## Calculated density, minimum direct gap and volume per atom of crystals that contain tellurium

The table lists the density, minimum direct gap and volume per atom of 17 crystals that contain tellurium, calculated with TPSS in VASP.

| crystal | density (g/cm³) | minimum direct gap (eV) | volume per atom (Å³) |
|---|---|---|---|
| Al2TeS2 (I4_1md) | 3.15 | 2.98 | 25.91 |
| Li2Te (antifluorite) | 3.38 | 3.31 | 23.19 |
| Mg4Te3Se (P-4m2) | 3.59 | 2.37 | 32.31 |
| Mg3ZnTe4 (P-43m) | 4.10 | 2.06 | 32.88 |
| MgCdTeS (R3m) | 4.20 | 0.96 | 29.31 |
| CaTe (rock salt) | 4.27 | 2.72 | 32.58 |
| SrTe (rock salt) | 4.72 | 2.56 | 37.88 |
| Zn4TeSeS2 (Pmm2) | 4.89 | 1.32 | 22.59 |
| BaTe (rock salt) | 5.00 | 2.08 | 43.96 |
| Cd2TeS (R3m) | 5.17 | 0.24 | 30.87 |
| TeSO6 (R-3) | 5.42 | 1.48 | 9.79 |
| ZnTe (wurtzite) | 5.51 | 1.39 | 29.08 |
| Zn3Cd4Te7 (Imm2) | 5.58 | 0.92 | 32.70 |
| HfTeF2 (P4/mmm) | 6.04 | 0.29 | 23.66 |
| SnPbTeSe (R3m) | 7.11 | 0.22 | 31.08 |
| PbTe (rock salt) | 7.97 | 0.87 | 34.87 |
| RuTe2 (Pnnm) | 8.51 | 1.05 | 23.16 |

Range of the minimum direct gap: from 0.22 eV for SnPbTeSe to 3.31 eV for Li2Te. In most cases, the minimum direct gap is smaller where the density is higher. Compare RuTe2 and Cd2TeS: density 8.51 g/cm³ against 5.17 g/cm³, minimum direct gap 1.05 eV against 0.24 eV. Despite the higher density, RuTe2 has the larger minimum direct gap. MgCdTeS and CaTe have nearly the same density (4.20 g/cm³ and 4.27 g/cm³) but clearly different minimum direct gap (0.96 eV and 2.72 eV).